The table lists 7 crystals of four elements with their volume per atom, minimum optical phonon frequency and maximum zone-centre phonon frequency without LO shift, calculated with PBEsol in VASP.

```
crystal,volume per atom (Å³),min. optical phonon at Γ (cm⁻¹),"max. phonon at Γ, no LO shift (cm⁻¹)"
ScCuTeS (Pmm2),20.7,85.95,400
AlGaBiAs (I2_12_12_1),26.9,46.76,342
CsKHCl (P4mm),32.9,40.45,535
NaMg4As2P (P4/mmm),23.1,-26.32,322
Sc2GaInN4 (Pmmm),11.2,-50.62,618
CaCdAsI (P-6m2),33.5,-61.59,229
Y2GaInO6 (P-3m1),14.0,-114.70,646
```

The volume per atom and the maximum zone-centre phonon frequency without LO shift tend to move in opposite directions. Against the tendency, the maximum zone-centre phonon frequency without LO shift of CsKHCl is higher than that of NaMg4As2P (535 cm⁻¹ against 322 cm⁻¹), although CsKHCl has the larger volume per atom (32.9 Å³ against 23.1 Å³). CsKHCl (volume per atom 32.9 Å³, maximum zone-centre phonon frequency without LO shift 535 cm⁻¹) and CaCdAsI (volume per atom 33.5 Å³, maximum zone-centre phonon frequency without LO shift 229 cm⁻¹) match in the one property but not in the other.

Where a phonon frequency is given as negative in the table, an imaginary frequency is meant, and the structure cannot be taken as stable in this form.